The table below lists the formation energy and volume per atom of 14 crystals of space group Pnnm, which we calculate with PET-OMat-S in UPET 0.3.1.

| crystal | formation energy (eV/atom) | volume per atom (Å³) |
|---|---|---|
| AlSe | −0.6392 | 27.304 |
| FeP2 | −0.5696 | 12.681 |
| CoAs2 | −0.2870 | 15.633 |
| NiAs2 | −0.2570 | 16.566 |
| FeAs2 | −0.2485 | 15.306 |
| CuPtGe2 | −0.2251 | 16.758 |
| NiSb2 | −0.1887 | 21.480 |
| CoSb2 | −0.1490 | 20.462 |
| CoNiSn2 | −0.1371 | 17.338 |
| Ag3Pd | −0.0545 | 17.081 |
| FeSb2 | −0.0250 | 20.440 |
| Ag3Pt | −0.0148 | 17.050 |
| Co2C | 0.0777 | 9.130 |
| Ag2B | 0.7563 | 15.709 |

In this table, formation energy and volume per atom show no clear relation. AlSe shows the largest volume per atom in the table, at 27.304 Å³, while Co2C has the smallest, at 9.130 Å³. Along FeP2 12.681 Å³, FeAs2 15.306 Å³, FeSb2 20.440 Å³, where one element moves down its group, the volume per atom rises step by step.